We calculated the minimum direct gaps of 10 crystals that contain oxygen with HSEsol, using the unnamed code, and the results are given below. The geometries used here came from an earlier relaxation with PBE. Unlike the other columns, the mean atomic mass was fixed by the formula alone.

```json
[
  {"crystal": "Ba2ZrHfO6", "structure": "P4/mmm", "minimum direct gap (eV)": 4.94, "mean atomic mass (u)": 64.0},
  {"crystal": "LaHf2CuO6", "structure": "P4/mmm", "minimum direct gap (eV)": 2.75, "mean atomic mass (u)": 65.5},
  {"crystal": "Zr2TiSiO8", "structure": "Cmm2", "minimum direct gap (eV)": 3.67, "mean atomic mass (u)": 32.2},
  {"crystal": "KLaTi2O6", "structure": "Fm-3m", "minimum direct gap (eV)": 3.12, "mean atomic mass (u)": 37.0},
  {"crystal": "KLaHf2O6", "structure": "Fm-3m", "minimum direct gap (eV)": 4.50, "mean atomic mass (u)": 63.1},
  {"crystal": "ZrHfO4", "structure": "P4/mmm", "minimum direct gap (eV)": 4.85, "mean atomic mass (u)": 55.6},
  {"crystal": "KBa4P3O", "structure": "I4/mcm", "minimum direct gap (eV)": 1.99, "mean atomic mass (u)": 77.5},
  {"crystal": "Lu4NbAlO10", "structure": "Cc", "minimum direct gap (eV)": 5.03, "mean atomic mass (u)": 61.2},
  {"crystal": "LaYNb2O8", "structure": "C2", "minimum direct gap (eV)": 5.31, "mean atomic mass (u)": 45.1},
  {"crystal": "BaHfAl2O6", "structure": "P4/mmm", "minimum direct gap (eV)": 3.93, "mean atomic mass (u)": 46.6}
]
```

The minimum direct gap ranged from 1.99 eV for KBa4P3O to 5.31 eV for LaYNb2O8. No clear relation between mean atomic mass and minimum direct gap showed up in this table. Taken as a group, the 3 crystals that contain potassium averaged 3.20 eV in minimum direct gap, the remaining ones 4.35 eV.